Calculated formation energy and density of crystals of space group Cm

This table reports calculated formation energy and density for 15 crystals of space group Cm. The calculations were made with PBEsol in VASP.

```
crystal         formation energy (eV/atom)  density (g/cm³)
ScAl2GaIn2N6                        −0.849            5.221
InBiP2                               0.171            6.436
Si7GeC8                             −0.190            3.599
MgZnCd3O5                           −1.429            5.878
Li4La4SiGe5                         −0.744            5.549
Si3Ge2PbC2                           0.326            5.350
Sn3Pb3TeSe2S3                       −0.454            7.042
Al3GaIn2P6                          −0.400            3.570
Si5Ge3                               0.009            3.551
SiSnC                                0.508            5.303
ZnCd5SeS5                           −0.628            4.928
Al3GaIn2Sb2As4                      −0.232            4.819
HfTi3ZnAu                           −0.274            9.544
Zn6TeSe3S2                          −0.650            5.132
Al2GaIn2P5                          −0.378            3.799
```

At 0.508 eV/atom, the formation energy of SiSnC is the highest in the set. The lowest formation energy belongs to MgZnCd3O5, with −1.429 eV/atom. The formation energy does not follow the density in any evident way here. ScAl2GaIn2N6 and SiSnC are almost alike in density, at 5.221 g/cm³ and 5.303 g/cm³, while their formation energy differs clearly, being −0.849 eV/atom for ScAl2GaIn2N6 and 0.508 eV/atom for SiSnC. Taking the 3 crystals that contain carbon as a group, I obtain a mean formation energy of 0.215 eV/atom, against −0.488 eV/atom for all other entries.